The band gaps of 9 crystals that contain molybdenum are shown below. They were computed with ABINIT 10.8.3 at the PBEsol level. The crystal structures had been relaxed with PBE+D3(BJ) before these calculations. The mean atomic mass depends only on the formula. The calculations do not affect it.

| crystal | band gap (eV) | mean atomic mass (u) |
|---|---|---|
| W3MoS8 (P-6m2) | 0.78 | 75.3 |
| WMoS4 (P-6m2) | 0.77 | 68.0 |
| MoS2 (P6_3/mmc) | 0.71 | 53.4 |
| WMoTe4 (Cm) | 0.64 | 131.7 |
| Mo4Se7S (P3m1) | 0.54 | 80.7 |
| Mo2TeSe2S (P3m1) | 0.43 | 84.9 |
| MoTeS (P-3m1) | 0.00 | 85.2 |
| MoTeSe (Pm) | 0.00 | 100.8 |
| TaW2MoSe8 (P3m1) | 0.00 | 106.4 |

The table shows a tendency. The higher the mean atomic mass, the smaller the band gap, in most cases. WMoTe4 and MoTeS are an exception. WMoTe4 has the higher mean atomic mass (131.7 u against 85.2 u). Yet its band gap is larger, at 0.64 eV against 0.00 eV.